### Crystals of three elements: elastic constant C13, mean nearest-neighbour distance and elastic constant C44

In this table, 7 crystals of three elements appear with their elastic constant C13, mean nearest-neighbour distance and elastic constant C44. None of the numbers were measured. All were calculated with PBEsol in CP2K 2026.2.

```
crystal           C13 (GPa)  mean nearest-neighbour distance (Å)  C44 (GPa)
HfWN2 (P-6)             159                                2.052      182.6
CaSnO3 (R-3)             69                                2.130       55.4
HfTaC2 (P4/mmm)         114                                2.249      197.3
YInN2 (P4/mmm)           99                                2.394      105.1
Sn2SN (P4/mmm)           42                                2.706       20.2
KPb2Br5 (I4/mcm)         11                                3.062        8.9
Ca3La3Pb2 (R-3m)         13                                3.543       19.4
```

At the top end of the mean nearest-neighbour distance range stands Ca3La3Pb2 with 3.543 Å. The bottom end is HfWN2 with 2.052 Å. Crystals with a larger mean nearest-neighbour distance mostly have a lower elastic constant C13, though not every pair follows this. Not every pair follows this. HfTaC2 has a larger mean nearest-neighbour distance than CaSnO3, 2.249 Å against 2.130 Å, yet its elastic constant C13 is higher: 114 GPa against 69 GPa.